## A table of mean nearest-neighbour distance and formation energy for crystals of space group P-4m2

Below are 9 crystals of space group P-4m2 with their mean nearest-neighbour distance and formation energy, calculated with PBEsol using VASP.

| crystal | mean nearest-neighbour distance (Å) | formation energy (eV/atom) |
|---|---|---|
| NiCuAg4Sn2 | 2.739 | -0.03 |
| HfTiSe4 | 2.601 | -0.90 |
| Na2AgBiSb2 | 3.087 | -0.14 |
| SiSn3O8 | 1.787 | -1.63 |
| LuMgAl3In3 | 3.010 | -0.14 |
| Al2Co2NiPt | 2.413 | 0.02 |
| ScGa5N6 | 1.965 | -0.77 |
| YAl2Ga3N6 | 1.958 | -0.98 |
| LiNiO2 | 1.846 | -1.08 |

Crystals with a larger mean nearest-neighbour distance tend to have a higher formation energy as well. Na2AgBiSb2 and Al2Co2NiPt run the other way. The mean nearest-neighbour distance of Na2AgBiSb2, at 3.087 Å, is larger than the 2.413 Å of Al2Co2NiPt, yet the formation energy of Na2AgBiSb2 is lower, at -0.14 eV/atom against 0.02 eV/atom. Na2AgBiSb2 has the largest mean nearest-neighbour distance in the table, at 3.087 Å. SiSn3O8 has the smallest mean nearest-neighbour distance, at 1.787 Å.